So what we're looking at is density, mean nearest-neighbour distance and minimum direct gap for 11 crystals of space group R-3m, all calculated with PBE+D3 in GPAW.

| crystal | density (g/cm³) | mean nearest-neighbour distance (Å) | minimum direct gap (eV) |
|---|---|---|---|
| Ca2PI | 3.39 | 2.97 | 1.88 |
| MgI2 | 4.42 | 2.93 | 3.71 |
| Bi2Se3 | 7.52 | 2.91 | 0.20 |
| Sb2S3 | 4.61 | 2.71 | 0.39 |
| MgBr2 | 3.76 | 2.69 | 4.34 |
| CdCl2 | 4.02 | 2.66 | 3.64 |
| MgCl2 | 2.33 | 2.51 | 5.49 |
| Cu2Se | 5.74 | 2.33 | 0.66 |
| GaP | 3.98 | 2.31 | 1.16 |
| Cu2S | 4.61 | 2.21 | 0.74 |
| MgF2 | 3.01 | 2.03 | 6.68 |

For mean nearest-neighbour distance, the two ends are Ca2PI at 2.97 Å and MgF2 at 2.03 Å. If you try to match mean nearest-neighbour distance against minimum direct gap, nothing systematic comes out here. If you look at Sb2S3 and MgBr2, the mean nearest-neighbour distance is close, 2.71 Å versus 2.69 Å, but the minimum direct gap is 0.39 eV versus 4.34 eV, which is a clear difference.